**Sheets that contain hafnium: calculated band gap and mean nearest-neighbour distance**

We report the band gap and mean nearest-neighbour distance of 10 sheets that contain hafnium. Every value results from a calculation with PBE in SIESTA 5.4.2.

\begin{tabular}{lrr}
\hline
crystal & band gap (eV) & mean nearest-neighbour distance (Å) \\
\hline
Hf2BrN2Cl & 2.10 & 2.363 \\
HfS2 & 1.28 & 2.558 \\
Hf4SeS7 & 1.09 & 2.563 \\
Hf3Se5S & 0.77 & 2.646 \\
Hf4P2TeSe3Cl2 & 0.32 & 2.606 \\
HfSnTe2Se2 & 0.00 & 2.784 \\
HfTi2Se6 & 0.00 & 2.613 \\
HfWTe4 & 0.00 & 2.818 \\
HfTi2TeSe5 & 0.00 & 2.624 \\
HfSnSe4 & 0.00 & 2.717 \\
\hline
\end{tabular}

- A larger mean nearest-neighbour distance mostly goes with a smaller band gap in this set.
- Compared with HfTi2Se6, Hf3Se5S has a larger mean nearest-neighbour distance (2.646 Å against 2.613 Å), yet a larger band gap (0.77 eV against 0.00 eV), contrary to the trend.
- Averaged over the 7 crystals that contain selenium, the band gap is 0.31 eV. The other crystals give a mean of 1.13 eV.